Below are the outward shift of the neighbours, maximum shift of a host atom and defect formation energy of 10 point defects in crystals that contain calcium. All values were calculated with PBEsol in GPAW.

| crystal | crystal structure | defect | mean outward shift of neighbours (Å) | max. shift of a host atom (Å) | defect formation energy (eV) |
|---|---|---|---|---|---|
| CaH2 | Pnma | Ca vacancy, cell of 23 atoms | 0.40 | 2.798 | 3.9 |
| CaCrF4 | I4/mcm | Cr vacancy, cell of 23 atoms | 0.34 | 0.934 | 0.6 |
| CaZn2P2 | P-3m1 | Ca-on-Zn antisite, cell of 30 atoms | 0.18 | 0.191 | -0.1 |
| CaLi2ZrAs4 | P4mm | As-on-Li antisite, cell of 32 atoms | 0.05 | 0.144 | 1.4 |
| Na4CaCS | P-6m2 | C-on-S antisite, cell of 28 atoms | -0.10 | 0.133 | 7.8 |
| Ca2Pd3Ge | R-3m | Ca-on-Ge antisite, cell of 24 atoms | 0.11 | 0.123 | 2.6 |
| Ca3Ag3AsP2 | P-6 | P vacancy (next to 6 Ag and 3 Ca), cell of 26 atoms | -0.06 | 0.113 | 2.2 |
| CaIr2 | cubic Laves | Ca vacancy, cell of 23 atoms | -0.09 | 0.100 | 3.9 |
| CaBr2 | P4_2/mnm | Ca vacancy, cell of 23 atoms | -0.01 | 0.089 | 1.9 |
| CaSi2 | CdI2 type | Ca vacancy, cell of 26 atoms | -0.03 | 0.038 | 2.6 |

A larger maximum shift of a host atom tended to go with a larger outward shift of the neighbours. A counterexample was the C-on-S antisite in Na4CaCS compared with the Ca vacancy in CaBr2. Its maximum shift of a host atom of 0.133 Å exceeded the 0.089 Å of the Ca vacancy in CaBr2, but its outward shift of the neighbours of -0.10 Å was smaller than the -0.01 Å of the Ca vacancy in CaBr2. The Ca vacancy in CaIr2 and the Ca vacancy in CaSi2 likewise departed from the tendency. With 0.100 Å, the Ca vacancy in CaIr2 had a larger maximum shift of a host atom than the Ca vacancy in CaSi2, which had 0.038 Å, but the outward shift of the neighbours of the Ca vacancy in CaIr2 (-0.09 Å) was smaller than that of the Ca vacancy in CaSi2 (-0.03 Å).

Energies were computed for neutral defects, with the pure elements as the reference for exchanged atoms.